**Maximum shift of a host atom and defect formation energy across a set of zinc vacancies in crystals that contain selenium**

Calculated values of maximum shift of a host atom and defect formation energy for 13 zinc vacancies in crystals that contain selenium are collected in the table. The calculations used PBE in VASP 6.6.1.

```
crystal,crystal structure,defect,max. shift of a host atom (Å),defect formation energy (eV)
Mn2ZnSe4,spinel,"Zn vacancy, cell of 27 atoms",0.09,0.903
Zn3Se2S,P3m1,"Zn vacancy (next to 1 S and 3 Se), cell of 23 atoms",0.09,3.224
Zn5Se2S3,Cm,"Zn vacancy (site 5 of 5), cell of 29 atoms",0.11,3.853
Zn5SeS4,I-4,"Zn vacancy (next to 3 S and 1 Se), cell of 29 atoms",0.12,3.882
Zn3Cd3Se2S4,P3m1,"Zn vacancy (next to 1 S and 3 Se), cell of 35 atoms",0.13,3.473
ZnSe,I-4m2,"Zn vacancy, −1% biaxial strain in the (001) plane, cell of 31 atoms",0.13,1.786
Zn4CdSeS4,Imm2,"Zn vacancy (site 4 of 4), cell of 29 atoms",0.13,4.009
Zn5Se4S,R3m,"Zn vacancy (site 5 of 5), cell of 29 atoms",0.13,3.149
ZnCd2Se2S,Imm2,"Zn vacancy, cell of 29 atoms",0.17,3.458
Zn5CdSeS5,P3m1,"Zn vacancy (site 1 of 5), cell of 35 atoms",0.20,3.806
ZnCd2TeSeS,Pmm2,"Zn vacancy (next to 2 S and 2 Te), cell of 23 atoms",0.20,2.692
MgZnSe2,P3m1,"Zn vacancy (site 1 of 3), cell of 35 atoms",0.21,3.627
ZnCd2HgSe4,P3m1,"Zn vacancy, cell of 31 atoms",0.26,2.916
```

On average, the maximum shift of a host atom is 0.18 Å for the 6 crystals that contain cadmium and 0.13 Å for the others. Comparing the maximum shift of a host atom with the defect formation energy row by row gives no clear pattern.